### Calculated values of defect formation energy, density of states near the Fermi level and maximum shift of a host atom across point defects in crystals that contain sulfur

For 7 point defects in crystals that contain sulfur, we calculated the defect formation energy, density of states near the Fermi level and maximum shift of a host atom with r2SCAN, using VASP, and the results are collected in the table below.

```
crystal    crystal structure                                      defect  defect formation energy (eV)  DOS within 0.4 eV of the Fermi level (states/eV per atom)  max. shift of a host atom (Å)
NbS                NiAs type                 S vacancy, cell of 35 atoms                          0.83                                                        0.6                           0.06
MgSnS2                  Pmmm  S vacancy (next to 6 Mg), cell of 23 atoms                          4.21                                                        0.1                           1.15
ReMoTe2S2               Imm2          S-on-Re antisite, cell of 24 atoms                          2.96                                                        0.4                           0.29
TaBiSN2                P-6m2                Bi vacancy, cell of 29 atoms                          1.85                                                        0.3                           0.39
TlNi2S2               I4/mmm         Tl-on-Ni antisite, cell of 25 atoms                          2.28                                                        0.8                           0.48
Zr2CS               P6_3/mmc           C-on-S antisite, cell of 32 atoms                          3.75                                                        0.2                           0.16
CoS2                    Pa-3          Co-on-S antisite, cell of 24 atoms                          1.77                                                        0.3                           0.12
```

Crystals with a larger maximum shift of a host atom tend to have a higher defect formation energy as well. An exception is the Bi vacancy in TaBiSN2: its maximum shift of a host atom is larger than that of the C-on-S antisite in Zr2CS (0.39 Å against 0.16 Å), yet its defect formation energy is lower (1.85 eV against 3.75 eV). The values of the maximum shift of a host atom span from 0.06 Å, found for the S vacancy in NbS, to 1.15 Å, found for the S vacancy in MgSnS2. The defects studied carry no charge, and their energies are for atoms exchanged with the pure elements.